### Maximum zone-centre phonon frequency without LO shift and density across crystals that contain aluminium

All values in the following table come from PBEsol calculations in CP2K 2026.2 and give the maximum zone-centre phonon frequency without LO shift and density of 13 crystals that contain aluminium.

```
crystal             max. phonon at Γ, no LO shift (cm⁻¹)  density (g/cm³)
AlAuTe2 (P-3m1)                                      223            8.165
AlCu (CsCl type)                                     253            5.737
LuAl3 (Cu3Au type)                                   294            5.890
AlAuTe2 (I-42d)                                      302            6.614
TiAl (WC type)                                       342            3.797
AlPb2PS6 (Fm-3m)                                     351            5.454
AlAs (zinc blende)                                   353            3.597
TiAl6W (P4/mmm)                                      370            5.362
LaTiAl4 (P6/mmm)                                     372            4.095
AlAuS2 (P-3m1)                                       383            6.975
YAl2 (cubic Laves)                                   389            3.951
AlP (zinc blende)                                    435            2.316
Li2TiAl (Heusler)                                    470            2.518
```

The maximum zone-centre phonon frequency without LO shift ranges from 223 cm⁻¹ for AlAuTe2 (P-3m1) up to 470 cm⁻¹ for Li2TiAl. On the whole, the density runs against the maximum zone-centre phonon frequency without LO shift: where the maximum zone-centre phonon frequency without LO shift is higher, the density tends to be lower.

AlAuS2 and TiAl break the pattern: AlAuS2 has the higher maximum zone-centre phonon frequency without LO shift of the two (383 cm⁻¹ versus 342 cm⁻¹), and still its density (6.975 g/cm³) is higher than that of TiAl (3.797 g/cm³). For the 3 crystals that contain gold, the maximum zone-centre phonon frequency without LO shift averages 303 cm⁻¹, whereas the other crystals come to 363 cm⁻¹ on average. A similar maximum zone-centre phonon frequency without LO shift does not guarantee a similar density, as AlAuS2 and YAl2 show. Their maximum zone-centre phonon frequency without LO shift values are 383 cm⁻¹ and 389 cm⁻¹, but their density values are 6.975 g/cm³ and 3.951 g/cm³.